Summary: effective electron mass and minimum direct gap of crystals that contain carbon

Using GPAW with PBEsol, I calculated the effective electron mass and minimum direct gap of 17 crystals that contain carbon, and these are the values. The calculations start from structures previously relaxed with PBE. The mean atomic mass requires no calculation beyond the formula itself.

| crystal | mean atomic mass (u) | electron mass (mₑ) | minimum direct gap (eV) |
|---|---|---|---|
| Si2SnCO8 (C2) | 26 | 0.68 | 2.789 |
| HfTiSi8C10 (Cm) | 29 | 0.37 | 0.942 |
| SiPbC2 (P-4m2) | 65 | 0.33 | 1.104 |
| Li2CO3 (C2/c) | 12 | 1.81 | 5.177 |
| SiCO4 (I-4) | 17 | 0.56 | 7.106 |
| Si2GeCO8 (C2) | 22 | 0.70 | 4.423 |
| CaBe2CS (P3m1) | 20 | 0.60 | 2.096 |
| Si7SnC8 (Pm) | 26 | 0.35 | 1.520 |
| Si5GeC6 (P3m1) | 24 | 0.43 | 3.006 |
| Rb4AuRhC4 (P-3m1) | 69 | 0.30 | 0.627 |
| Rb4AuIrC4 (P-3m1) | 78 | 0.25 | 0.550 |
| MgCO3 (R-3c) | 17 | 1.14 | 5.574 |
| Ti3CO8 (P3m1) | 24 | 1.18 | 2.492 |
| GeSiC2 (P-4m2) | 31 | 0.30 | 1.800 |
| ZnCO3 (R-3c) | 25 | 0.64 | 4.412 |
| ZrSi2C3 (P6_3mc) | 31 | 0.49 | 0.598 |
| Ca2SiCO6 (R32) | 22 | 0.70 | 3.901 |

Crystals with a higher mean atomic mass mostly have a smaller minimum direct gap. One exception is ZnCO3: its mean atomic mass is higher than that of CaBe2CS (25 u against 20 u), yet its minimum direct gap is larger (4.412 eV against 2.096 eV). The mean minimum direct gap is 4.484 eV for the 8 crystals that contain oxygen and 1.360 eV for the remaining ones.